The table lists the maximum gap near the Fermi level and distance to the site's neighbours of 7 point defects in crystals that contain tellurium, calculated with r2SCAN in VASP.

```
crystal      crystal structure                             defect  max. gap near the Fermi level (eV)  mean distance to neighbours (Å)
GeSb2Te2S2                   –                    12.5% Sn, sheet                               0.388                           2.7215
NbAu3Te4                 P-43m         Cd-doped, cell of 32 atoms                               0.554                           2.7988
CdTe                  wurtzite                           12.5% Ga                               0.580                           2.8040
MgTe               zinc blende                           12.5% Sb                               0.733                           3.0533
Cd2TeSe                    R3m          P-doped, cell of 28 atoms                               0.808                           2.5082
Bi2Sb2Te5Se                  –                      10% As, sheet                               0.907                           2.7691
SiTe2                        –  Sb-doped, sheet, cell of 24 atoms                               1.057                           2.8941
```

In this set, the distance to the site's neighbours does not follow the maximum gap near the Fermi level in any clear way.